The table below lists the maximum atomic spin moment and maximum gap near the Fermi level of 8 point defects in crystals that contain yttrium, all calculated with LDA in VASP.

```json
[
  {"crystal": "Y2Sc3N5", "crystal structure": "C2/m", "defect": "Sc vacancy (site 1 of 2), cell of 29 atoms", "max. spin moment of an atom (μB)": 0.10, "max. gap near the Fermi level (eV)": 0.4},
  {"crystal": "Y2O3", "crystal structure": "R-3c", "defect": "As-doped, cell of 30 atoms", "max. spin moment of an atom (μB)": 0.32, "max. gap near the Fermi level (eV)": 1.9},
  {"crystal": "YScTa2O8", "crystal structure": "P2", "defect": "Ta vacancy (site 2 of 2), cell of 23 atoms", "max. spin moment of an atom (μB)": 0.93, "max. gap near the Fermi level (eV)": 2.9},
  {"crystal": "YClO", "crystal structure": "P4/nmm", "defect": "Cl vacancy, cell of 23 atoms", "max. spin moment of an atom (μB)": 0.07, "max. gap near the Fermi level (eV)": 3.4},
  {"crystal": "LaYTa2O8", "crystal structure": "C2", "defect": "Y-on-Ta antisite (site 2 of 2), cell of 24 atoms", "max. spin moment of an atom (μB)": 0.39, "max. gap near the Fermi level (eV)": 3.6},
  {"crystal": "La3YO6", "crystal structure": "Cm", "defect": "La vacancy (site 2 of 3), cell of 29 atoms", "max. spin moment of an atom (μB)": 0.23, "max. gap near the Fermi level (eV)": 3.8},
  {"crystal": "LaYO3", "crystal structure": "P3m1", "defect": "La vacancy, cell of 29 atoms", "max. spin moment of an atom (μB)": 0.23, "max. gap near the Fermi level (eV)": 4.1},
  {"crystal": "Y3ScO6", "crystal structure": "R3", "defect": "Ba-doped, cell of 30 atoms", "max. spin moment of an atom (μB)": 0.17, "max. gap near the Fermi level (eV)": 4.2}
]
```

There is no clear trend linking maximum atomic spin moment to maximum gap near the Fermi level among these crystals. The largest maximum atomic spin moment belongs to the Ta vacancy in YScTa2O8 (0.93 μB), the smallest to the Cl vacancy in YClO (0.07 μB).